Results for films that contain copper: surface energy and mean nearest-neighbour distance

The following table holds 9 films that contain copper together with their surface energy and mean nearest-neighbour distance, all calculated by me with PBEsol in GPAW.

```
crystal	crystal structure	film	surface energy (J/m²)	mean nearest-neighbour distance (Å)
LiCuS2(100)	Pnnm	5.8 Å	0.3	2.27
In4Cu(110)	Ccce	8.2 Å	0.7	2.58
CuAgAs2S2(100)	Pmn2_1	3.8 Å	0.4	2.25
CuRhO2(11-20)	R-3m	4.6 Å	1.5	1.85
CuPdSn2(010)	Pnnm	14.1 Å	1.1	2.63
CuI(110)	zinc blende	6.3 Å	0.1	2.54
Al3Cu4(100)	C2/m	8.4 Å	1.5	2.49
GaCuSeS(010)	Cc	3.8 Å	0.4	2.26
NiCu2(001)	I4/mmm	15.8 Å	1.8	2.47
```

I looked for a connection between the surface energy and the mean nearest-neighbour distance but see none that is clear. Averaged over the 3 crystals that contain sulfur, the surface energy is 0.4 J/m². The remaining crystals average 1.1 J/m². I find the highest surface energy for NiCu2(001) (1.8 J/m²) and the lowest for CuI(110) (0.1 J/m²).